**Overview of minimum direct gaps in crystals of four elements**

The following 10 crystals of four elements were calculated with LAK in VASP 6.6.1. The table gives their minimum direct gaps. Geometries come from a prior relaxation with PBEsol. The column for mean atomic mass is derived from the formula of each crystal and involves no calculation.

\begin{tabular}{lrrr}
\hline
crystal & structure & mean atomic mass (u) & minimum direct gap (eV) \\
\hline
Ba2HfTiO6 & Pmm2 & 59.7 & 3.252 \\
TiSnPb2S6 & Amm2 & 77.3 & 1.807 \\
TaNb2VO10 & P4mm & 41.3 & 0.616 \\
TiSnPb2O6 & I4mm & 67.7 & 3.382 \\
MgZnCdO3 & Cm & 41.7 & 1.497 \\
NaIO2F2 & Cmcm & 36.6 & 4.969 \\
SiGePb2O8 & Cmm2 & 53.6 & 0.383 \\
Hf2SiGeO8 & I-4m2 & 48.8 & 5.901 \\
AlIn3Cd2O8 & R-3m & 51.7 & 1.939 \\
ZrTi2Pb3O9 & P4mm & 63.5 & 2.562 \\
\hline
\end{tabular}

Sorting by mean atomic mass does not produce any recognizable order in the minimum direct gap. Of the crystals in the table, Hf2SiGeO8 has the largest minimum direct gap, at 5.901 eV, and SiGePb2O8 has the smallest minimum direct gap, at 0.383 eV.